# Calculated change in volume per atom and distance to the site's neighbours of phosphorus-doped crystals

For 7 phosphorus-doped crystals, the change in volume per atom and distance to the site's neighbours given below were obtained from PBE calculations performed with the unnamed code.

| crystal | crystal structure | defect | change in volume (%) | mean distance to neighbours (Å) |
|---|---|---|---|---|
| Ge15Sn | Cm | P-doped, cell of 32 atoms | −0.357 | 2.46 |
| LaGd3O6 | Pm | P-doped, cell of 30 atoms | 5.273 | 3.01 |
| CdHgTeS | P-4m2 | P-doped, cell of 32 atoms | −0.454 | 2.52 |
| TiSi2O6 | C2 | P-doped, cell of 36 atoms | 2.952 | 2.31 |
| SiGe6 | R-3m | P-doped, cell of 42 atoms | 0.058 | 2.42 |
| Cd2HgTe2Se | Imm2 | P-doped, cell of 30 atoms | −2.627 | 2.51 |
| Ta5NbN3 | Cm | P-doped, cell of 27 atoms | 3.739 | 2.33 |

The distance to the site's neighbours and the change in volume per atom appear to be unrelated in this table.